Calculations with LDA in GPAW 26.7.0 gave the Fermi velocity, mean nearest-neighbour distance, formation energy and density of states near the Fermi level of 8 crystals of two elements shown in the table.

| crystal | mean Fermi velocity (×10⁵ m/s) | mean nearest-neighbour distance (Å) | formation energy (eV/atom) | DOS within 0.2 eV of the Fermi level (states/eV per atom) |
|---|---|---|---|---|
| SiSn (I-4m2) | 12.6 | 2.74 | 0.2809 | 0.39 |
| Ag3Au (Cmmm) | 12.1 | 2.84 | -0.0389 | 0.28 |
| NbW3 (P4/mmm) | 8.3 | 2.73 | -0.0678 | 0.38 |
| TaW3 (Fm-3m) | 8.0 | 2.73 | -0.0958 | 0.38 |
| Al3W (I4/mmm) | 3.7 | 2.67 | -0.1079 | 0.67 |
| Hf2Cu (I4/mmm) | 4.4 | 2.77 | -0.1655 | 0.49 |
| TaAl (WC type) | 5.9 | 2.83 | -0.1691 | 0.50 |
| TiTe2 (CdI2 type) | 4.7 | 2.72 | -0.7357 | 0.47 |

The largest value of formation energy belongs to SiSn (0.2809 eV/atom), the smallest to TiTe2 (-0.7357 eV/atom). In most cases, the higher the formation energy, the higher the Fermi velocity. The tendency does not hold for Al3W compared with TaAl. Although Al3W has the higher formation energy (-0.1079 eV/atom, against -0.1691 eV/atom for TaAl), its Fermi velocity of 3.7 ×10⁵ m/s is lower than the 5.9 ×10⁵ m/s of TaAl.